# The Debye temperature, shear modulus and lattice parameter a of crystals of space group P-42_1m

Listed below are the Debye temperature, shear modulus and lattice parameter a of 11 crystals of space group P-42_1m, as calculated in UPET 0.3.1 with PET-OMat-S. It should be kept in mind that the mean atomic mass follows from the formula and is therefore not an outcome of the calculations.

| crystal | mean atomic mass (u) | elastic Debye temperature (K) | shear modulus (GPa) | a (Å) |
|---|---|---|---|---|
| RuWO4 | 58.2 | 512 | 101.8 | 4.847 |
| TaVO4 | 49.3 | 516 | 87.4 | 4.731 |
| NaSi5 | 27.2 | 541 | 46.2 | 5.363 |
| TiSnO4 | 38.4 | 584 | 86.8 | 4.734 |
| NbVO4 | 34.6 | 585 | 78.0 | 4.754 |
| NaGe5 | 64.4 | 281 | 27.7 | 5.677 |
| MnCu2SnSe2S2 | 65.4 | 249 | 21.5 | 5.653 |
| HfTaO4 | 70.6 | 437 | 86.7 | 4.875 |
| Ta2VO6 | 56.5 | 483 | 86.7 | 4.820 |
| HfVO4 | 48.9 | 559 | 102.0 | 4.705 |
| Ag3Se2 | 96.3 | 146 | 10.4 | 7.060 |

As a general tendency, rather than a rule, the crystals with a higher Debye temperature are those with a lower mean atomic mass. TiSnO4 departs from this tendency: its Debye temperature is higher than that of NaSi5 (584 K against 541 K), yet its mean atomic mass is higher (38.4 u against 27.2 u). The 7 crystals that contain oxygen have a mean Debye temperature of 525 K, against 304 K for the remaining crystals.